Crystals that contain zirconium: density, Debye temperature, Poisson's ratio and bulk modulus

For 9 crystals that contain zirconium, we calculated the density, Debye temperature, Poisson's ratio and bulk modulus with MACE-MPA-0, running MACE. Here is what came out.

```
crystal    structure  density (g/cm³)  elastic Debye temperature (K)  Poisson's ratio  bulk modulus (GPa)
ZrNbGe2O6       Amm2             4.86                         311.27             0.36               80.44
Zr3C            R-3c             6.29                         326.91             0.34              122.34
ZrHfSiGe        Pmmm             8.23                         279.29             0.37              136.69
ZrVSi4            P2             4.85                         628.42             0.24              164.35
ZrCoNiSi2      I-4m2             6.45                         530.41             0.27              174.86
Zr2TiNbO8       Pmmm             5.02                         587.73             0.32              205.75
Zr3RuN4       I4/mmm             7.72                         516.07             0.32              226.66
ZrHf4PC4         R3m            10.81                         509.89             0.24              234.99
ZrHfCN         P-6m2             9.80                         527.15             0.26              236.60
```

With a Debye temperature of 516.07 K for Zr3RuN4 and 509.89 K for ZrHf4PC4, the two are close, yet the Poisson's ratio is 0.32 for Zr3RuN4 and 0.24 for ZrHf4PC4. As a rough rule here, the higher the Debye temperature, the lower the Poisson's ratio. Zr2TiNbO8 and ZrHf4PC4 go against this. The Debye temperature of Zr2TiNbO8 is higher (587.73 K versus 509.89 K), but its Poisson's ratio, 0.32, is higher than the 0.24 of ZrHf4PC4.